# Results: mean nearest-neighbour distance and maximum zone-centre phonon frequency without LO shift of crystals of four elements

This section reports the mean nearest-neighbour distance and maximum zone-centre phonon frequency without LO shift of 17 crystals of four elements. The values were calculated with VASP 6.6.1, using PBE.

| crystal | mean nearest-neighbour distance (Å) | max. phonon at Γ, no LO shift (cm⁻¹) |
|---|---|---|
| Cs2InAgI6 (Fm-3m) | 3.24 | 114 |
| Rb2InAuBr6 (Fm-3m) | 3.00 | 150 |
| Sr2Li2AsP (Pmm2) | 2.75 | 410 |
| TaMnAlRh (F-43m) | 2.64 | 302 |
| Na2PbPN (P4/mmm) | 2.50 | 427 |
| ZnHgSeS (P3m1) | 2.48 | 274 |
| BeBi3PS4 (P-43m) | 2.43 | 600 |
| NaLiTa2S6 (R3) | 2.40 | 454 |
| SrPb2TeO6 (Fm-3m) | 2.20 | 748 |
| Al2Ga2P3N (Pm) | 2.17 | 557 |
| NaLiV2O4 (P-3m1) | 2.06 | 744 |
| LaLuAl2O6 (P4/mmm) | 2.01 | 818 |
| MgTaNbO6 (P4_2nm) | 2.00 | 843 |
| K3LiCr2O8 (P-3m1) | 1.93 | 959 |
| AlGaCu2O4 (P2/m) | 1.90 | 703 |
| Sc2GeSnO7 (Cm) | 1.90 | 903 |
| LiMnAsO4 (I-4) | 1.82 | 750 |

- The lowest maximum zone-centre phonon frequency without LO shift was calculated for Cs2InAgI6, 114 cm⁻¹, whereas K3LiCr2O8 reaches the highest maximum zone-centre phonon frequency without LO shift in the set, 959 cm⁻¹.
- The maximum zone-centre phonon frequencies without LO shift roughly run against the mean nearest-neighbour distances, with the lower maximum zone-centre phonon frequencies without LO shift found mostly among the crystals of larger mean nearest-neighbour distance.
- This does not hold for LaLuAl2O6 compared with AlGaCu2O4. With a larger mean nearest-neighbour distance, 2.01 Å versus 1.90 Å, LaLuAl2O6 nonetheless has a higher maximum zone-centre phonon frequency without LO shift, 818 cm⁻¹ versus 703 cm⁻¹.
- Similarly, the results for K3LiCr2O8 and LiMnAsO4 do not fit the tendency. With 1.93 Å and 1.82 Å, respectively, the mean nearest-neighbour distance is larger for K3LiCr2O8, but the maximum zone-centre phonon frequency without LO shift of K3LiCr2O8, 959 cm⁻¹, is higher than that of LiMnAsO4, 750 cm⁻¹.
- Separating the 8 crystals that contain oxygen from the others gives mean maximum zone-centre phonon frequencies without LO shift of 808 cm⁻¹ and 365 cm⁻¹, respectively.